The table holds calculated band gap, volume per atom and density for 10 crystals that contain tellurium. All runs used r2SCAN in GPAW.

| crystal | band gap (eV) | volume per atom (Å³) | density (g/cm³) |
|---|---|---|---|
| CuTe (P6_3/mmc) | 0.000 | 24.9 | 6.4 |
| CsTaTe3 (P6_3/mmc) | 0.000 | 37.1 | 6.2 |
| PdPtTe2 (P-3m1) | 0.000 | 21.8 | 10.6 |
| Ag2Te (P2_1/c) | 0.000 | 23.0 | 8.3 |
| Ge5TeSe4 (C2/m) | 0.161 | 23.0 | 5.8 |
| AlCuTe2 (Pmn2_1) | 0.472 | 27.6 | 5.2 |
| GeSnTe2 (R3m) | 0.503 | 30.1 | 6.2 |
| NbAg3Te3Se (R3m) | 1.162 | 32.1 | 5.7 |
| Ga2Te5 (I4/m) | 1.296 | 32.4 | 5.7 |
| Zn2CdTe3 (P3m1) | 1.377 | 30.5 | 5.7 |

I see a tendency for a higher density to go with a smaller band gap. It is not without exceptions. I note an exception in NbAg3Te3Se and AlCuTe2. The density is 5.7 g/cm³ for NbAg3Te3Se and 5.2 g/cm³ for AlCuTe2, and the band gap is 1.162 eV and 0.472 eV, so the band gap of NbAg3Te3Se is larger.